The table below lists the electron affinity, ionisation energy, band gap and mean nearest-neighbour distance of 6 films that contain selenium, all calculated with SCAN in VASP 6.6.1.

```
crystal         crystal structure                    film  electron affinity (eV)  ionisation energy (eV)  band gap (eV)  mean nearest-neighbour distance (Å)
Sn2PbSe3(001)                   –  9 Å, Sn at the surface                   3.957                   4.323           0.37                               2.9354
SnSe(001)               rock salt                  12.0 Å                   3.547                   4.223           0.68                               2.7303
Ge2PbSe3(001)                   –  9 Å, Ge at the surface                   4.636                   5.362           0.72                               2.8267
Ge2TeSe(11-20)                R3m                   8.2 Å                   4.138                   4.955           0.82                               2.6351
Mg2PbSe3(001)                   –  9 Å, Mg at the surface                   4.369                   5.192           0.82                               2.8432
PbSe(001)               rock salt                   9.3 Å                   3.679                   4.635           0.96                               2.9760
```

The largest electron affinity in the table belongs to Ge2PbSe3(001) (4.636 eV), and the smallest to SnSe(001) (3.547 eV). A larger electron affinity usually goes with a higher ionisation energy in this table. The trend does not hold for Sn2PbSe3(001) and PbSe(001). Although the electron affinity of Sn2PbSe3(001) is larger (3.957 eV compared with 3.679 eV), its ionisation energy of 4.323 eV is lower than the 4.635 eV of PbSe(001).